The table below lists the formation energy and minimum direct gap of 21 crystals that contain gallium, all calculated with PBE in Quantum ESPRESSO 7.5.

| crystal | structure | formation energy (eV/atom) | minimum direct gap (eV) |
|---|---|---|---|
| BaLiGaF6 | P-31c | -3.2098 | 6.223 |
| LuGaO3 | I4/mcm | -2.5418 | 3.733 |
| La3Al2GaO9 | P-3m1 | -3.0407 | 3.619 |
| Ba4TaGaO8 | C2/m | -2.6848 | 3.330 |
| AlGaO3 | R-3c | -2.2940 | 2.875 |
| Al2Ga2GeO8 | C2/m | -2.2068 | 2.865 |
| MgGa2O4 | R3m | -2.0944 | 2.371 |
| GaIn2BiS6 | R3 | -0.4428 | 1.461 |
| Y2AlGaN4 | Pmm2 | -1.0307 | 1.272 |
| Na2GaCoO4 | P-3m1 | -1.5044 | 1.201 |
| AlGaIn2P4 | Pmm2 | -0.3646 | 1.144 |
| Sc5Ga2N7 | C2/m | -1.3415 | 1.058 |
| GaInS3 | Cm | -0.5917 | 1.028 |
| AlGa3In2N6 | Cm | -0.3921 | 0.970 |
| Y2GaInN4 | Cm | -0.7118 | 0.883 |
| Y6AlGaN8 | C2/m | -1.3321 | 0.862 |
| Ga2AsP | Pmc2_1 | -0.3715 | 0.822 |
| AlGa3Se6 | Cm | -0.5510 | 0.701 |
| AlGa3In2N6 | Pm | -0.3521 | 0.598 |
| Ga3In4P7 | R3m | -0.2890 | 0.509 |
| AlGa3Sb2P2 | Pmm2 | -0.2497 | 0.177 |

- Of the crystals listed, BaLiGaF6 has the largest minimum direct gap, 6.223 eV, and AlGa3Sb2P2 the smallest, 0.177 eV.
- The formation energy and the minimum direct gap run roughly against each other: a higher formation energy usually comes with a smaller minimum direct gap.
- GaIn2BiS6 and Y6AlGaN8 show that the rule can fail. The formation energy is higher for GaIn2BiS6 (-0.4428 eV/atom) than for Y6AlGaN8 (-1.3321 eV/atom), whereas the minimum direct gap is larger for GaIn2BiS6 (1.461 eV) than for Y6AlGaN8 (0.862 eV).
- A further exception is found for AlGaIn2P4 and Y2GaInN4. The formation energy of AlGaIn2P4 is higher (-0.3646 eV/atom against -0.7118 eV/atom), yet its minimum direct gap is larger (1.144 eV against 0.883 eV).

Not all of these crystals are necessarily possible to make, and calculations like these do not settle the matter. Some of them exist only on paper.